Using SIESTA with PBE, we calculated the density of states near the Fermi level, volume per atom and density of 11 crystals that contain nitrogen. The table summarizes the values. The mean atomic mass in the table is not a result of the calculations. It follows directly from the formula.

| crystal | DOS within 0.2 eV of the Fermi level (states/eV per atom) | volume per atom (Å³) | mean atomic mass (u) | density (g/cm³) |
|---|---|---|---|---|
| Ga4AsN3 (R3m) | 0.12 | 14.55 | 49 | 5.65 |
| Nb2VN3 (P-6m2) | 0.14 | 10.29 | 46 | 7.50 |
| AlGa3As2N2 (Cm) | 0.14 | 17.55 | 52 | 4.90 |
| AlGa2SbN2 (P3m1) | 0.21 | 16.96 | 53 | 5.16 |
| Hf2TiC2N (P3m1) | 0.21 | 11.63 | 74 | 10.54 |
| Zr2HfCrN4 (P4mm) | 0.33 | 11.53 | 59 | 8.44 |
| TaW3CN3 (P3m1) | 0.39 | 10.62 | 98 | 15.37 |
| Sc3InN (Pm-3m) | 0.49 | 17.98 | 53 | 4.87 |
| Ti2N (rutile) | 0.49 | 12.49 | 37 | 4.86 |
| TaRu3N4 (P-3m1) | 0.83 | 10.93 | 68 | 10.26 |
| Li3IrN (Pm-3m) | 0.84 | 11.37 | 45 | 6.63 |

At the upper end of the volume per atom values is Sc3InN, with 17.98 Å³. At the lower end is Nb2VN3, with 10.29 Å³. The volume per atom and the density mostly move in opposite directions. A crystal with a larger volume per atom usually has a lower density. One exception: Hf2TiC2N has a larger volume per atom than Nb2VN3 (11.63 Å³ against 10.29 Å³), while the density of Hf2TiC2N is higher (10.54 g/cm³ against 7.50 g/cm³). Hf2TiC2N has more volume per atom than Nb2VN3, which on its own would lower its density. Its atoms, however, are heavier on average: 74 u for Hf2TiC2N against 46 u for Nb2VN3. Because density is the ratio of these two quantities, the mass difference decides the comparison in favour of Hf2TiC2N. Taking the 3 crystals that contain gallium as one group, their mean volume per atom is 16.35 Å³. The remaining crystals have a mean of 12.11 Å³.